Calculated values of band gap, electron affinity and ionisation energy for films that contain indium

Calculations with revPBE+D3(BJ) in SIESTA were carried out for 6 films that contain indium. The resulting band gap, electron affinity and ionisation energy are summarized in the table. Prior to these calculations, the structures were relaxed with PBE.

```
crystal	crystal structure	film	band gap (eV)	electron affinity (eV)	ionisation energy (eV)
InN(10-10)	wurtzite	6.2 Å	0.82	4.2	5.02
Ga2In3Sb4As(11-20)	R3m	4.5 Å	1.25	3.5	4.70
Al2In3Sb3As2(11-20)	R3m	4.4 Å	1.51	3.4	4.90
In2SbP(11-20)	P3m1	4.4 Å	1.75	3.3	5.02
InCuSeS(010)	Cc	8.1 Å	0.84	4.0	4.88
InHO2(110)	Pmn2_1	13.6 Å	1.38	4.9	6.29
```

The band gap is largest for In2SbP(11-20) (1.75 eV) and smallest for InN(10-10) (0.82 eV). An inverse relation between electron affinity and band gap is seen: the crystals with a larger electron affinity mostly show a smaller band gap. The tendency does not hold for InHO2(110) and InCuSeS(010). With an electron affinity of 4.9 eV, InHO2(110) exceeds InCuSeS(010) (4.0 eV), but its band gap, 1.38 eV, is larger than that of InCuSeS(010), 0.84 eV.